# Properties of germanium vacancies: defect formation energy and outward shift of the neighbours

The table below gives the defect formation energy and outward shift of the neighbours of 8 germanium vacancies, all calculated with SevenNet-0 in SevenNet 0.13.0.

```
crystal    crystal structure                                                                 defect  defect formation energy (eV)  mean outward shift of neighbours (Å)
SiGeSn2                  R3m                                           Ge vacancy, cell of 27 atoms                         −0.28                                  −0.5
GeSn                   P-3m1                   Ge vacancy (next to 1 Ge and 3 Sn), cell of 31 atoms                          0.73                                  −0.4
Si3Ge2                   R3m                             Ge vacancy (site 3 of 4), cell of 29 atoms                          2.28                                  −0.3
GeP                        –                      Ge vacancy (site 2 of 3), sheet, cell of 35 atoms                          2.51                                  −0.2
GeBi2Te4                   –                                    Ge vacancy, sheet, cell of 27 atoms                          0.74                                   0.0
SiGeO4                  Cmmm  Ge vacancy, +1.6% biaxial strain in the (001) plane, cell of 23 atoms                         10.65                                   0.1
Si3Ge3N8                  C2                             Ge vacancy (site 2 of 2), cell of 27 atoms                          8.31                                   0.1
MgZnGe2O6                 R3                             Ge vacancy (site 1 of 2), cell of 39 atoms                          9.83                                   0.2
```

The outward shift of the neighbours is largest for the Ge vacancy in MgZnGe2O6 and smallest for the Ge vacancy in SiGeSn2, the two values being 0.2 Å and −0.5 Å. Crystals with a larger outward shift of the neighbours tend to have a higher defect formation energy as well, although the relation is not strict. Compared with the Ge vacancy in Si3Ge2, the Ge vacancy in GeBi2Te4 has the larger outward shift of the neighbours (0.0 Å against −0.3 Å) and yet the lower defect formation energy (0.74 eV against 2.28 eV).